### Computed values of band gap and effective electron mass across crystals of four elements

For 11 crystals of four elements, the band gap and effective electron mass were calculated with r2SCAN+D3(BJ) using VASP 6.6.1. The results are collected in the following table. The geometries were taken from an earlier relaxation carried out with PBEsol. The mean atomic mass is obtained from the composition and does not depend on the calculations.

```
crystal      structure  band gap (eV)  electron mass (mₑ)  mean atomic mass (u)
Cs2CdSnCl6      P4/mmm          0.407                0.36                  71.0
AlBAsN          Pmc2_1          0.441                0.29                  31.7
SiGeAs2O            Cc          1.020                0.35                  53.3
Al2In4As3P3       Pmm2          1.188                0.10                  69.2
MgCd5Se4S2        P3m1          1.353                0.14                  80.5
Cs2SnPbCl6      P4/mmm          1.379                0.22                  80.4
LiAgH2O2          Pma2          1.973                1.45                  24.8
SiGeSn2O8         Cmm2          2.146                0.26                  38.8
SrCaSn2O6        Fm-3m          2.421                0.24                  46.1
Si2GeSnO8         Immm          3.228                0.33                  31.3
Mg2SiGeO6           R3          5.471                0.42                  24.5
```

Of the crystals in the table, LiAgH2O2 has the largest effective electron mass at 1.45 mₑ, and Al2In4As3P3 the smallest at 0.10 mₑ. As a rule, the crystals whose effective electron mass is larger are those whose mean atomic mass is lower. The tendency is not without exceptions. Not every pair follows the trend, however. Cs2CdSnCl6 has a larger effective electron mass than SiGeSn2O8, with 0.36 mₑ compared with 0.26 mₑ, but its mean atomic mass of 71.0 u is higher than the 38.8 u of SiGeSn2O8. The comparison of SiGeAs2O with AlBAsN gives a further counterexample. Here SiGeAs2O has the larger effective electron mass (0.35 mₑ versus 0.29 mₑ), and its mean atomic mass, at 53.3 u, is nevertheless higher than the value of 31.7 u for AlBAsN.